This exercise uses 8 crystals of three elements. Their effective electron mass and effective hole mass come from calculations with SCAN in VASP. Structure relaxation was done earlier, with PBE. The mean atomic mass does not come from the calculations. It is found from the formula alone.

| crystal | electron mass (mₑ) | hole mass (mₑ) | mean atomic mass (u) |
|---|---|---|---|
| PbBrF (P4/nmm) | 0.46 | 1.28 | 102.03 |
| ScAlSb2 (R3m) | 0.65 | 0.37 | 78.86 |
| AlGa3O6 (Cm) | 0.28 | 3.38 | 33.21 |
| HfSnS4 (Pc) | 0.54 | 0.60 | 70.91 |
| ZnPbS2 (P3m1) | 0.46 | 0.61 | 84.17 |
| YGaN2 (Pmc2_1) | 0.25 | 1.24 | 46.66 |
| LiZnN (P-43m) | 0.18 | 0.42 | 28.78 |
| Ge4TeSe3 (R3m) | 0.27 | 0.27 | 81.88 |

Is the effective hole mass related to the effective electron mass here? The table shows no clear link. AlGa3O6 has the largest effective hole mass in the table, 3.38 mₑ. The smallest effective hole mass belongs to Ge4TeSe3, with 0.27 mₑ.